**Calculated density and lattice parameter a of crystals of space group Pm-3**

Using MACE with MACE-MPA-0, we calculated the density and lattice parameter a of 13 crystals of space group Pm-3. The results are tabulated here. The formula alone determines the mean atomic mass listed in the table.

| crystal | density (g/cm³) | mean atomic mass (u) | a (Å) |
|---|---|---|---|
| V6SiAs | 6.6 | 51 | 4.6865 |
| Ti6CuIr | 7.3 | 68 | 4.9805 |
| Ti6AgIr | 7.6 | 73 | 5.0411 |
| Nb6InSi | 8.1 | 88 | 5.2291 |
| Ti6AuIr | 8.9 | 85 | 5.0232 |
| AlGaMo6 | 9.1 | 84 | 4.9722 |
| Nb6AlPt | 9.2 | 97 | 5.1985 |
| CoPtMo6 | 11.3 | 104 | 4.9585 |
| SrMgPt6O8 | 11.8 | 88 | 5.8410 |
| MgZnPt6O8 | 11.9 | 87 | 5.7888 |
| BaMgPt6O8 | 12.0 | 91 | 5.8759 |
| CaPt6PbO8 | 12.6 | 97 | 5.8800 |
| Hf6GaPb | 13.1 | 168 | 5.5462 |

Crystals with a higher density tend to have a higher mean atomic mass as well. For MgZnPt6O8 and Nb6AlPt, the trend is reversed: 11.9 g/cm³ against 9.2 g/cm³ in density, but 87 u against 97 u in mean atomic mass, so the mean atomic mass of MgZnPt6O8 is lower. The lower density of Nb6AlPt compared with MgZnPt6O8, despite heavier atoms, follows from the room its atoms occupy: the volume per atom is 17.561 Å³ against 12.124 Å³. Density is mean atomic mass divided by volume per atom. Among the 4 crystals that contain oxygen, the mean density is 12.1 g/cm³. For all others it is 9.0 g/cm³.